This table contains 6 crystals of space group P6_3/mmc together with their Young's modulus, band gap and density, each calculated with rVV10 as implemented in the unnamed plane-wave code.

| crystal | Young's modulus (GPa) | band gap (eV) | density (g/cm³) |
|---|---|---|---|
| VTe2 | 47.33 | 0.00 | 6.4 |
| WS2 | 96.26 | 0.94 | 7.4 |
| ZrTe2 | 31.27 | 0.00 | 6.0 |
| WTe2 | 70.16 | 0.80 | 9.1 |
| WSe2 | 83.28 | 0.92 | 8.8 |
| WO2 | 154.82 | 0.99 | 10.2 |

In general, the Young's modulus is higher where the band gap is larger.